Crystals that contain sulfur, band gaps

The 16 crystals that contain sulfur in the table are listed with their band gaps. These were obtained from calculations with G0W0@HSE06 in VASP. Before these calculations, the structures were relaxed with PBEsol. The mean atomic mass comes from the formula alone, not from the calculations.

| crystal | band gap (eV) | mean atomic mass (u) |
|---|---|---|
| KNa3H4S4 (P1) | 5.93 | 20 |
| K3NaH4S4 (P1) | 5.94 | 23 |
| KHS (Pmc2_1) | 5.99 | 24 |
| VCu3S4 (P-43m) | 2.27 | 46 |
| Zn2AlAgS4 (I-42m) | 3.59 | 49 |
| ZnAlCdAgS4 (I-4) | 3.18 | 55 |
| AlCd2AgS4 (I-42m) | 2.88 | 61 |
| ZnCd3S4 (P-43m) | 2.72 | 66 |
| InAgS2 (R-3m) | 2.44 | 72 |
| Zn4Te2SeS (Cm) | 2.32 | 78 |
| ZnHgSeS (P3m1) | 1.50 | 94 |
| AgBiS2 (R3m) | 2.44 | 95 |
| HgSnS2 (P3m1) | 1.16 | 96 |
| Cd4Te2SeS (Cm) | 1.59 | 102 |
| HgPtS2 (P3m1) | 1.45 | 115 |
| HgPbSeS (P3m1) | 1.18 | 130 |

Highest value of band gap: KHS, 5.99 eV. Lowest value: HgSnS2, 1.16 eV. The mean atomic mass tends to fall as the band gap rises. ZnCd3S4 and VCu3S4 run against this tendency. ZnCd3S4 has the larger band gap, 2.72 eV against 2.27 eV, but its mean atomic mass, 66 u, is higher than the 46 u of VCu3S4. The 3 crystals that contain potassium have a mean band gap of 5.95 eV. The others have a mean of 2.21 eV.